The following table presents calculated values of the density of states near the Fermi level and defect formation energy for 10 arsenic vacancies. The calculations were performed in VASP 6.6.1 with PBEsol.

```
crystal     crystal structure                                                defect  DOS within 0.4 eV of the Fermi level (states/eV per atom)  defect formation energy (eV)
ScIrAs                  P-62m  As vacancy (next to 6 Ir and 3 Sc), cell of 26 atoms                                                       0.43                           0.8
NiAs                NiAs type                          As vacancy, cell of 31 atoms                                                       0.58                           1.0
Cu3AgAs4S4                 Pm            As vacancy (site 2 of 4), cell of 23 atoms                                                       0.23                           1.4
CuAsS                    Pnma                          As vacancy, cell of 23 atoms                                                       0.29                           1.4
BaPd2As2               P4/mmm                          As vacancy, cell of 29 atoms                                                       0.46                           1.7
BaRh2As2               I4/mmm                          As vacancy, cell of 24 atoms                                                       0.55                           2.5
Ti4As3                  I-43d                          As vacancy, cell of 27 atoms                                                       0.74                           3.0
ScAs                rock salt                          As vacancy, cell of 31 atoms                                                       0.26                           3.0
TiAs                 P6_3/mmc            As vacancy (site 1 of 2), cell of 31 atoms                                                       0.65                           3.6
TaNb5As6                P-6m2            As vacancy (site 3 of 3), cell of 35 atoms                                                       0.34                           4.1
```

Of the crystals in the table, the As vacancy in TaNb5As6 has the highest defect formation energy (4.1 eV) and the As vacancy in ScIrAs the lowest (0.8 eV). Within this table, the defect formation energy and the density of states near the Fermi level show no clear relation to each other. Only neutral defects are treated, with energies defined relative to the pure elements as the source and sink of atoms.